For this table we took 7 crystals that contain lithium and ran AM05 calculations in Elk to get their density of states near the Fermi level and Fermi velocity. The geometries came from an earlier relaxation with PBEsol. Unlike the other columns, the mean atomic mass needed no calculation, since the formula fixed it.

```
crystal	DOS within 0.2 eV of the Fermi level (states/eV per atom)	mean Fermi velocity (×10⁵ m/s)	mean atomic mass (u)
LiAl (Fd-3m)	0.2	5.4	17.0
LiIn (Fd-3m)	0.2	6.2	60.9
Li2LaIn (Heusler)	0.3	3.7	66.9
LiZn (Fd-3m)	0.3	10.2	36.2
Li2CuBi (Heusler)	0.3	7.5	71.6
LiSi (Fd-3m)	0.4	6.4	17.5
LiZr (CsCl type)	1.0	3.3	49.1
```

Between Fermi velocity and density of states near the Fermi level we found no clear relation in this table.